Here we summarize PBEsol calculations in Quantum ESPRESSO 7.5 of the formation energy, volume per atom and density for 9 crystals of three elements. Only the mean atomic mass is not a calculated result. It is obtained from the chemical formula.

```
crystal    structure  formation energy (eV/atom)  mean atomic mass (u)  volume per atom (Å³)  density (g/cm³)
Hg5Te3Se2        R3m                       -0.14                154.37                  32.4              7.9
Pb4Te3S        Pm-3m                       -0.36                155.46                  31.6              8.2
Sn3PbTe4       Pm-3m                       -0.31                134.22                  31.5              7.1
Si3Ge6Sn5        R3m                        0.08                 79.54                  26.2              5.0
CuGeTe2       P4/mmm                        0.03                 97.84                  22.4              7.3
Cd4HgO5         I4/m                       -0.89                 73.02                  13.3              9.1
TaMn2Al      Heusler                       -0.31                 79.45                  13.0             10.2
Al2CoIr      Heusler                       -0.76                 76.28                  12.4             10.2
WMoC          Pca2_1                       -0.16                 97.27                  12.3             13.2
```

The volume per atom and the density tend to move in opposite directions, so a larger volume per atom usually comes with a lower density. The trend does not hold for Hg5Te3Se2 and Si3Ge6Sn5. With 32.4 Å³ against 26.2 Å³, Hg5Te3Se2 has the larger volume per atom, and still its density, at 7.9 g/cm³, is higher than that of Si3Ge6Sn5, at 5.0 g/cm³. Although the atoms of Hg5Te3Se2 take up more room than those of Si3Ge6Sn5, Hg5Te3Se2 is denser. This is because its mean atomic mass is higher, 154.37 u compared with 79.54 u. The density is highest for WMoC, with 13.2 g/cm³, and lowest for Si3Ge6Sn5, with 5.0 g/cm³.